The volume per atom and Debye temperature shown here for 11 crystals of space group P-3m1 come from PET-OMat-S calculations run in UPET 0.3.1.

| crystal | volume per atom (Å³) | elastic Debye temperature (K) |
|---|---|---|
| CuPtSn2 | 20.134 | 186 |
| ZnNiSb2 | 20.228 | 239 |
| AuPtSn2 | 22.187 | 161 |
| AgPtSn2 | 22.658 | 165 |
| GaPt9Sn2 | 16.264 | 236 |
| NiAgSn2 | 20.445 | 222 |
| CoNi7Si4 | 10.893 | 442 |
| La3ZnTl2 | 30.343 | 129 |
| CrMo3N4 | 9.669 | 737 |
| InAuSn2 | 28.505 | 101 |
| TiNbCrN3 | 9.789 | 663 |

The volume per atom and the Debye temperature mostly move in opposite directions, so a larger volume per atom usually means a lower Debye temperature. Compare ZnNiSb2 with CuPtSn2. Although the volume per atom of ZnNiSb2 is larger (20.228 Å³ against 20.134 Å³), its Debye temperature is higher, at 239 K against 186 K. Among these, CrMo3N4 has the highest Debye temperature (737 K) and InAuSn2 has the lowest Debye temperature (101 K).